A computational survey of layer spacing, minimum direct gap and effective electron mass in sheets that contain tellurium

For 6 sheets that contain tellurium, the table lists the layer spacing, minimum direct gap and effective electron mass as computed with HSE06+D3. I ran all calculations in VASP 6.6.1.

```
crystal      form  layer spacing (Å)  minimum direct gap (eV)  electron mass (mₑ)
SiBiTe3  3 layers             7.3129                     1.58                0.12
As2Te2S  3 layers             9.6979                     1.27                0.09
Bi2Te3   2 layers            10.6789                     1.04                0.09
YSiTe3   3 layers             7.4232                     1.72                0.32
In2TeSe  2 layers             9.0907                     1.62                0.16
InSiTe3  2 layers             7.2733                     1.32                0.29
```

As a rule, though not without exceptions, the crystals with a larger effective electron mass are also those whose minimum direct gap is larger. An exception is found for InSiTe3 and SiBiTe3: the effective electron mass of InSiTe3 is larger (0.29 mₑ against 0.12 mₑ), yet its minimum direct gap is smaller (1.32 eV against 1.58 eV).